Table of crystals of space group Pm: Poisson's ratio, volume per atom, Debye temperature and longitudinal speed of sound

With PET-OMat-S in UPET 0.3.1, the Poisson's ratio, volume per atom, Debye temperature and longitudinal speed of sound were calculated for 14 crystals of space group Pm. The results are listed in the table.

| crystal | Poisson's ratio | volume per atom (Å³) | elastic Debye temperature (K) | longitudinal speed of sound (km/s) |
|---|---|---|---|---|
| MnNiB2P2 | 0.26 | 10.7 | 616 | 7.2 |
| TaNb3P2N2 | 0.29 | 13.8 | 482 | 6.4 |
| CoPtSi2 | 0.30 | 13.5 | 413 | 5.6 |
| Nb2CoCu | 0.34 | 14.7 | 367 | 5.5 |
| TiTaSiGe | 0.30 | 15.8 | 389 | 5.5 |
| Al2CoCu7 | 0.35 | 12.3 | 354 | 5.0 |
| CoNi2Cu4Ir | 0.32 | 11.9 | 370 | 4.9 |
| MgCu3O4 | 0.39 | 11.7 | 313 | 4.9 |
| Al3Ga2In3As6P2 | 0.26 | 25.0 | 314 | 4.9 |
| NiPt3Si4 | 0.33 | 14.5 | 333 | 4.9 |
| Ta3W4Mo | 0.33 | 17.2 | 306 | 4.7 |
| Ir4SiGe3 | 0.32 | 15.7 | 311 | 4.6 |
| Al2GaInSb2As2 | 0.26 | 28.3 | 271 | 4.4 |
| Sc3AlGa4As8 | 0.37 | 25.8 | 221 | 4.3 |

A tendency is seen between Debye temperature and volume per atom. Where the Debye temperature is higher, the volume per atom is mostly smaller. One exception is TiTaSiGe compared with MgCu3O4: TiTaSiGe has the higher Debye temperature of the two (389 K against 313 K), yet its volume per atom is larger (15.8 Å³ against 11.7 Å³).